**Crystals of space group I4mm: Young's modulus, elastic constant C11 and formation energy**

The table below gives the Young's modulus, elastic constant C11 and formation energy of 17 crystals of space group I4mm, calculated with PET-OMat-S in UPET.

```
crystal       Young's modulus (GPa)  C11 (GPa)  formation energy (eV/atom)
Cs2NiBrCl5                     11.1      18.87                       −1.34
YCdPt                          79.9     116.45                       −0.76
ScVHg                          88.7     139.12                        0.11
YVAl6                         145.0     147.45                       −0.26
GdCo2GeSn                     126.6     147.83                       −0.43
Mn2Fe2Ni                      151.3     169.96                        0.05
CaFe2AsP                      147.5     214.95                       −0.69
Ti2V2Si4As3P                  234.4     309.28                       −0.53
Fe2Co3Ni2                     170.6     311.90                        0.01
MnAlMo                        262.0     321.61                       −0.22
WMo3Si4Ge4                    330.9     390.50                       −0.23
HfTiCrN3                      327.3     433.60                       −1.34
HfTiNbN3                      309.8     460.27                       −1.52
HfTi2C2N                      423.6     464.79                       −1.19
TiTaNb5N7                     299.9     471.66                       −1.09
Ti2Ta2VN5                     337.7     483.23                       −1.32
TiNb2CN2                      385.3     488.22                       −1.06
```

At 423.6 GPa, the Young's modulus of HfTi2C2N is the highest in the table. The Young's modulus of Cs2NiBrCl5, at 11.1 GPa, is the lowest. Where the elastic constant C11 is higher, the Young's modulus is generally higher too. The tendency does not hold for TiTaNb5N7 and WMo3Si4Ge4. Here the crystal with the higher elastic constant C11, TiTaNb5N7 (471.66 GPa against 390.50 GPa), has the lower Young's modulus (299.9 GPa against 330.9 GPa). The 6 crystals that contain nitrogen have a mean Young's modulus of 347.3 GPa, against 158.9 GPa for the rest.